# Calculated shear modulus and minimum direct gap for crystals that contain sulfur

For 11 crystals that contain sulfur, the shear modulus and minimum direct gap were calculated with r2SCAN+D3(BJ) using the unnamed code, and the results are collected in the table below. The mean atomic mass is not a calculated result but follows directly from the chemical formula.

\begin{tabular}{lrrrr}
\hline
crystal & structure & shear modulus (GPa) & mean atomic mass (u) & minimum direct gap (eV) \\
\hline
WMoSe2S2 & P3m1 & 40.82 & 83.64 & 1.48 \\
WMoSe3S & Pmn2\_1 & 38.64 & 91.46 & 1.36 \\
SiS2 & P4\_2/nmc & 22.68 & 30.74 & 2.33 \\
TiSn2Se2S4 & C2/m & 21.57 & 63.50 & 0.42 \\
ScSiS3 & P-31m & 21.08 & 33.84 & 1.35 \\
Ga4Se3S & P3m1 & 20.27 & 68.48 & 1.59 \\
Ga4TeSeS2 & P3m1 & 20.18 & 68.70 & 0.85 \\
CdS & wurtzite & 16.24 & 72.23 & 1.67 \\
PH2C8SF3 & P-1 & 7.04 & 14.54 & 1.85 \\
CSO & R3m & 3.98 & 20.02 & 5.25 \\
H16C11S2 & P-1 & 3.70 & 7.32 & 1.96 \\
\hline
\end{tabular}

Of the crystals listed, WMoSe2S2 has the highest shear modulus, at 40.82 GPa, and H16C11S2 the lowest shear modulus, at 3.70 GPa. Crystals with a higher shear modulus tend, on the whole, to have a higher mean atomic mass as well. An exception is SiS2 compared with CdS: although the shear modulus of SiS2 is higher (22.68 GPa against 16.24 GPa), its mean atomic mass is lower (30.74 u against 72.23 u).